Outward shift of the neighbours and maximum shift of a host atom in a set of point defects in crystals that contain oxygen

Below are the outward shift of the neighbours and maximum shift of a host atom of 18 point defects in crystals that contain oxygen. All values were calculated with PET-OMat-S in UPET 0.3.1.

```
crystal,crystal structure,defect,mean outward shift of neighbours (Å),max. shift of a host atom (Å)
ZrV2H2O6,–,"V vacancy, sheet, cell of 32 atoms",-0.7,1.840
YGaIn2O6,R3,"Ga-on-Y antisite, cell of 40 atoms",-0.2,0.234
MgZn2CdO4,P3m1,"O vacancy (site 7 of 8), cell of 47 atoms",-0.2,0.305
GeSn3O8,Immm,"Ge-on-Sn antisite (site 2 of 2), cell of 24 atoms",-0.1,0.108
Mg3MnO4,C2/m,"Mg-on-Mn antisite, cell of 32 atoms",-0.1,0.059
Sc2ZnGeO6,R3,"Zn-on-Sc antisite (site 1 of 2), cell of 40 atoms",0.0,0.087
TaVRe2O8,Cmmm,"V-on-Re antisite, cell of 24 atoms",0.0,0.118
GaAuO2,P6_3/mmc,"Ga-on-Au antisite, cell of 32 atoms",0.1,0.057
Ba2ZnWO6,Fm-3m,"Ba vacancy, cell of 39 atoms",0.1,0.094
La2O3,Ia-3,"O vacancy, cell of 39 atoms",0.1,0.102
MgTi2NiO6,R3,"Mg-on-Ti antisite (site 1 of 2), cell of 40 atoms",0.1,0.148
IrO2,rutile,"Ir vacancy, cell of 23 atoms",0.1,0.134
Mg7ZnO8,P2/m,"Mg vacancy (site 2 of 5), cell of 31 atoms",0.1,0.139
Mg3ZnO4,Pm-3m,"Zn vacancy, cell of 31 atoms",0.1,0.145
BiFeO3,R3c,"Bi vacancy, cell of 29 atoms",0.2,0.374
K3Ca2SbO6,Fddd,"Ca vacancy, cell of 23 atoms",0.2,0.200
HfSi2SnO8,I-4m2,"Si vacancy (site 2 of 2), cell of 35 atoms",0.2,0.516
ZrSiO4,I4_1/a,"Si vacancy, cell of 23 atoms",0.2,0.208
```

The maximum shift of a host atom of the V vacancy in ZrV2H2O6, 1.840 Å, is the largest value in the table, and that of the Ga-on-Au antisite in GaAuO2, 0.057 Å, is the smallest. For these crystals, knowing the maximum shift of a host atom says little about the outward shift of the neighbours.